Crystals of space group P3m1 that contain selenium and their calculated band gap and maximum zone-centre phonon frequency without LO shift

The following table contains band gap and maximum zone-centre phonon frequency without LO shift for 10 crystals of space group P3m1 that contain selenium. The values were calculated with VASP 6.6.1 at the LDA level.

```
crystal,band gap (eV),"max. phonon at Γ, no LO shift (cm⁻¹)"
NaBSe2,0.0,787.87
Hg3Te2Se,0.0,167.32
CuBSe2,0.0,666.02
GeSeS,0.0,352.15
CdHgTeSe,0.0,182.02
HgPbSe2,0.3,177.49
CdPbSe2,0.7,187.89
Mg3Te2Se,1.8,308.54
Mg4Te3Se,1.9,308.59
Mg3SeS2,2.6,379.12
```

The mean band gap amounts to 2.1 eV among the 3 crystals that contain magnesium and to 0.1 eV among the rest. No clear relation between the band gap and the maximum zone-centre phonon frequency without LO shift is apparent in this table.